**Calculated distance to the site's neighbours, change in volume per atom and maximum gap near the Fermi level for point defects in crystals that contain gallium**

Here are 15 point defects in crystals that contain gallium together with their distance to the site's neighbours, change in volume per atom and maximum gap near the Fermi level. These values are calculated, not measured: the method is r2SCAN+D3(BJ), and the program is the unnamed code.

| crystal | crystal structure | defect | mean distance to neighbours (Å) | change in volume (%) | max. gap near the Fermi level (eV) |
|---|---|---|---|---|---|
| Al2Ga2SnO8 | C2/m | 6.25% Cl | 2.46 | 7.322 | 2.9 |
| Sc2GaIn2N5 | Cm | S-doped, cell of 30 atoms | 2.49 | 5.184 | 2.0 |
| Ga3Se2S | P3m1 | Bi-doped, cell of 36 atoms | 2.65 | 1.984 | 1.2 |
| AlGaO3 | R-3 | 12.5% Zn | 2.03 | 1.230 | 4.5 |
| Al7GaP8 | Pm | Ge-doped, cell of 32 atoms | 2.43 | 0.925 | 1.7 |
| GaInTeSe | R3m | I-doped, cell of 28 atoms | 2.84 | 0.857 | 0.8 |
| GaP | zinc blende | Mo-doped, cell of 32 atoms | 2.34 | 0.296 | 0.4 |
| Ga2SnI6 | R3 | Bi-doped, cell of 36 atoms | 3.28 | 0.048 | 1.8 |
| GaInP2 | R3m | Hg-doped, cell of 28 atoms | 2.50 | −0.488 | 1.0 |
| NbGaO4 | P2/c | V-doped, cell of 48 atoms | 1.91 | −0.985 | 2.8 |
| Ga4Te3S | Cm | Zn-doped, cell of 32 atoms | 2.56 | −1.327 | 0.8 |
| Ga3InTe2Se2 | P3m1 | Cd-doped, cell of 32 atoms | 2.62 | −1.346 | 0.5 |
| GaSe | P-6m2 | Co-doped, cell of 32 atoms | 2.36 | −1.373 | 0.3 |
| GaCuHg2S4 | I-4 | 25% Ag | 2.51 | −1.544 | 0.5 |
| Ga3In3Te4Se2 | Cm | As-doped, cell of 36 atoms | 2.54 | −2.585 | 0.7 |

Comparing the columns, crystals with a larger change in volume per atom mostly have a larger maximum gap near the Fermi level as well. A departure from this is found for Bi-doped Ga3Se2S and V-doped NbGaO4. Although the change in volume per atom of Bi-doped Ga3Se2S is larger (1.984 % versus −0.985 %), its maximum gap near the Fermi level is smaller (1.2 eV versus 2.8 eV). Reading down the maximum gap near the Fermi level column, AlGaO3 with 12.5% Zn has the largest value at 4.5 eV, and Co-doped GaSe has the smallest at 0.3 eV.